# Calculated ionisation energy and minimum direct gap for single layers

For 8 single layers the table gives ionisation energy and minimum direct gap. The numbers were calculated with WC, run in SIESTA.

```
crystal   ionisation energy (eV)  minimum direct gap (eV)
TiSn3S8                     6.47                    0.939
PbBi2Te4                    5.50                    1.308
BP                          5.21                    0.916
BiSbI6                      6.07                    2.468
BAs                         5.01                    0.878
BiSbBr6                     6.63                    2.705
Pt2SnS6                     6.46                    2.007
BiSbCl6                     7.10                    2.909
```

BiSbCl6 has the highest ionisation energy in the table, 7.10 eV, while BAs has the lowest, 5.01 eV. As the ionisation energy goes up, the minimum direct gap mostly goes up with it.

The trend fails for TiSn3S8 and BiSbI6. TiSn3S8 leads in ionisation energy, 6.47 eV to 6.07 eV, and yet its minimum direct gap of 0.939 eV is smaller than the 2.468 eV of BiSbI6. For the 3 crystals that contain antimony, the mean ionisation energy comes to 6.60 eV. The others average 5.73 eV. TiSn3S8 and Pt2SnS6 have nearly the same ionisation energy, 6.47 eV and 6.46 eV, but clearly different minimum direct gaps, 0.939 eV and 2.007 eV.